For 6 point defects in crystals that contain niobium, the outward shift of the neighbours and defect formation energy were calculated in GPAW 26.7.0 at the LDA level and are listed in the table.

| crystal | crystal structure | defect | mean outward shift of neighbours (Å) | defect formation energy (eV) |
|---|---|---|---|---|
| Nb2GaC | P6_3/mmc | Ga vacancy, cell of 31 atoms | -0.01 | 2.91 |
| NbW2MoSi8 | P2/m | Si vacancy (next to 2 Nb, 5 Si and 3 W), cell of 23 atoms | -0.01 | 3.32 |
| NbAlRu2 | Heusler | Nb vacancy, cell of 31 atoms | 0.00 | 4.63 |
| TiNbO4 | Cmmm | Ti vacancy, cell of 23 atoms | 0.18 | 5.04 |
| TiTaNbC3 | I4mm | Ti vacancy, cell of 29 atoms | 0.06 | 6.50 |
| Zr3NbO8 | Pmm2 | Zr vacancy (site 2 of 2), cell of 23 atoms | 0.22 | 8.96 |

There is a general tendency for the defect formation energy to be higher in crystals where the outward shift of the neighbours is larger. The tendency does not hold for the Ti vacancy in TiNbO4 and the Ti vacancy in TiTaNbC3. With an outward shift of the neighbours of 0.18 Å against 0.06 Å, the Ti vacancy in TiNbO4 still has a defect formation energy of 5.04 eV, which is lower than the 6.50 eV of the Ti vacancy in TiTaNbC3. Of all entries, the Zr vacancy in Zr3NbO8 reaches the highest defect formation energy with 8.96 eV, while the Ga vacancy in Nb2GaC stays at 2.91 eV, the lowest value listed. Defect energies are given for neutral defects, with atoms exchanged with the pure elements.